**Computed formation energy, Debye temperature, volume per atom and elastic constant C13 for a set of crystals of space group P4/mmm**

Each of the 6 crystals of space group P4/mmm in this table has its formation energy, Debye temperature, volume per atom and elastic constant C13 from a PET-MAD-S 1.6 calculation run in UPET.

```
crystal     formation energy (eV/atom)  elastic Debye temperature (K)  volume per atom (Å³)  C13 (GPa)
CuIr2W                         -0.1417                         344.00                14.038      211.8
NaLiCl2                        -2.0623                         365.69                19.627       15.7
Cs2GeSnCl6                     -1.5784                         200.13                32.050       11.7
CsGeI2Br                       -1.1564                         156.76                39.178       10.8
Cs2GeSnBr6                     -1.4064                         164.33                36.856       10.0
Cs2GeSnI6                      -1.1323                         134.59                45.106        6.2
```

Across the table, Debye temperatures run from 134.59 K for Cs2GeSnI6 to 365.69 K for NaLiCl2. Sorting the table by volume per atom reveals a broad trend: crystals with a larger volume per atom mostly have a lower Debye temperature. One pair that goes against it is NaLiCl2 and CuIr2W. Although NaLiCl2 has the larger volume per atom, 19.627 Å³ compared with 14.038 Å³, its Debye temperature of 365.69 K is higher than the 344.00 K of CuIr2W. Averaged over the 3 crystals that contain tin, the Debye temperature comes to 166.35 K. For the others it is 288.82 K.